Current results on volume per atom, formation energy and density for crystals of space group Cmcm

Below are the volume per atom, formation energy and density for 10 crystals of space group Cmcm. I obtained every value from PBE calculations run in Quantum ESPRESSO 7.5.

```json
[
  {"crystal": "AgBF4", "volume per atom (Å³)": 14.63, "formation energy (eV/atom)": -2.289, "density (g/cm³)": 3.68},
  {"crystal": "SrCuBiO3", "volume per atom (Å³)": 15.51, "formation energy (eV/atom)": -1.344, "density (g/cm³)": 7.28},
  {"crystal": "TaNb2N3", "volume per atom (Å³)": 10.72, "formation energy (eV/atom)": -1.122, "density (g/cm³)": 10.55},
  {"crystal": "SrCuBiS3", "volume per atom (Å³)": 23.01, "formation energy (eV/atom)": -0.906, "density (g/cm³)": 5.49},
  {"crystal": "SrCuBiSe3", "volume per atom (Å³)": 25.77, "formation energy (eV/atom)": -0.845, "density (g/cm³)": 6.41},
  {"crystal": "K4As3", "volume per atom (Å³)": 34.08, "formation energy (eV/atom)": -0.433, "density (g/cm³)": 2.65},
  {"crystal": "K2AgAs", "volume per atom (Å³)": 30.86, "formation energy (eV/atom)": -0.407, "density (g/cm³)": 3.51},
  {"crystal": "K2AgP", "volume per atom (Å³)": 29.02, "formation energy (eV/atom)": -0.366, "density (g/cm³)": 3.10},
  {"crystal": "Ni2CuSn", "volume per atom (Å³)": 13.44, "formation energy (eV/atom)": -0.111, "density (g/cm³)": 9.25},
  {"crystal": "BaSi6", "volume per atom (Å³)": 20.13, "formation energy (eV/atom)": -0.093, "density (g/cm³)": 3.60}
]
```

I see a general tendency for a higher density to go with a smaller volume per atom. The trend does not hold for SrCuBiSe3 and AgBF4. Although the density of SrCuBiSe3 is higher (6.41 g/cm³ compared with 3.68 g/cm³), its volume per atom of 25.77 Å³ is larger than the 14.63 Å³ of AgBF4.

I find SrCuBiSe3 to be the denser crystal despite its larger volume per atom. Its atoms are heavier on average (99.51 u for SrCuBiSe3, 32.45 u for AgBF4), and because density is the mean atomic mass divided by the volume per atom, the heavier atoms more than make up for the extra room. The volume per atom ranges from 10.72 Å³ for TaNb2N3 to 34.08 Å³ for K4As3. The volume per atom grows steadily along SrCuBiO3 15.51 Å³, SrCuBiS3 23.01 Å³, SrCuBiSe3 25.77 Å³, where one element is replaced by the next one down its group. The 3 crystals that contain potassium have a mean volume per atom of 31.32 Å³, while the others average 17.60 Å³.